# Crystals that contain tin: effective electron mass, band gap and effective hole mass

For 9 crystals that contain tin I ran mBJ calculations in VASP 6.6.1. The table gives the resulting effective electron mass, band gap and effective hole mass. Structural relaxation was done separately, with LDA. I took the mean atomic mass from the formula, not from the calculations.

| crystal | structure | electron mass (mₑ) | band gap (eV) | mean atomic mass (u) | hole mass (mₑ) |
|---|---|---|---|---|---|
| SiGeSn2O8 | C2/m | 0.3 | 3.36 | 38.8 | 1.73 |
| GeSnO3 | Amm2 | 0.4 | 2.64 | 47.9 | 1.39 |
| SnSiO3 | Amm2 | 0.5 | 2.09 | 39.0 | 1.24 |
| ZrSnPb2O6 | R3m | 0.4 | 4.04 | 72.0 | 0.93 |
| ZrSnPb2O6 | P4mm | 0.4 | 3.47 | 72.0 | 0.76 |
| Hf3GeSn4N8 | Pm | 0.5 | 1.66 | 74.7 | 0.65 |
| HfGe3Sn4N8 | Pm | 0.5 | 1.25 | 61.5 | 0.55 |
| SnPbTeS | R3m | 0.4 | 0.84 | 121.4 | 0.54 |
| SiSnC3 | R3m | 0.2 | 0.52 | 36.6 | 0.44 |

- A larger effective hole mass tends to go with a larger band gap, though not in every case.
- Compare SiGeSn2O8 and ZrSnPb2O6 (R3m). The effective hole mass of SiGeSn2O8 is larger (1.73 mₑ against 0.93 mₑ), but its band gap, 3.36 eV, is smaller than that of ZrSnPb2O6 (R3m), 4.04 eV.
- 5 crystals contain oxygen. Their effective hole mass averages 1.21 mₑ, against 0.55 mₑ for the remaining ones.
- SiGeSn2O8 has the largest effective hole mass in the table, 1.73 mₑ. SiSnC3 has the smallest, 0.44 mₑ.

I cannot tell from these calculations whether every crystal here can be made. Some of them exist only on paper.